This table contains outward shift of the neighbours, maximum shift of a host atom and defect formation energy of 9 point defects in crystals that contain platinum. The values come from SevenNet-l3i5 calculations run in SevenNet.

```
crystal      crystal structure                                                                                              defect  mean outward shift of neighbours (Å)  max. shift of a host atom (Å)  defect formation energy (eV)
Ca2PtO4                   Pbam                                                 O vacancy (next to 4 Ca and 1 Pt), cell of 27 atoms                                  0.03                           0.22                           3.3
PdPt                    P4/mmm                                                                 Pt-on-Pd antisite, cell of 32 atoms                                  0.00                           0.01                          −0.1
CdPt2Sn                  P-6m2                                                                 Sn-on-Cd antisite, cell of 32 atoms                                 −0.08                           0.09                          −0.8
PtRh                      R-3m                                                                 Pt-on-Rh antisite, cell of 32 atoms                                  0.01                           0.03                          −0.1
PtSi4                   P4/nbm                                                                 Si-on-Pt antisite, cell of 40 atoms                                  0.17                           0.26                           2.1
HgPt10Si2Pb               Pmmm                                                   Pb-on-Pt antisite (site 3 of 4), cell of 28 atoms                                  0.07                           0.20                           0.8
Al6CoPt3                  P3m1                                                          Al vacancy (site 1 of 6), cell of 29 atoms                                 −0.04                           0.19                           2.1
CoPt3Si2Ge2                 Pm                                                   Co-on-Si antisite (6-fold site), cell of 32 atoms                                  0.10                           0.24                           1.8
Fe2Ni3Pt3                P-4m2  Ni-on-Fe antisite (next to 4 Ni and 8 Pt), −2% biaxial strain in the (001) plane, cell of 32 atoms                                  0.00                           0.09                           0.6
```

Of all entries, the Si-on-Pt antisite in PtSi4 shows the largest outward shift of the neighbours (0.17 Å) and the Sn-on-Cd antisite in CdPt2Sn the smallest (−0.08 Å). Crystals with a larger maximum shift of a host atom tend to have a larger outward shift of the neighbours as well. Compared with the Pt-on-Rh antisite in PtRh, the Al vacancy in Al6CoPt3 has a larger maximum shift of a host atom (0.19 Å against 0.03 Å) but a smaller outward shift of the neighbours (−0.04 Å against 0.01 Å), contrary to the tendency. Likewise, the Sn-on-Cd antisite in CdPt2Sn has a larger maximum shift of a host atom than the Pt-on-Pd antisite in PdPt (0.09 Å against 0.01 Å) and yet an outward shift of the neighbours that is smaller (−0.08 Å against 0.00 Å).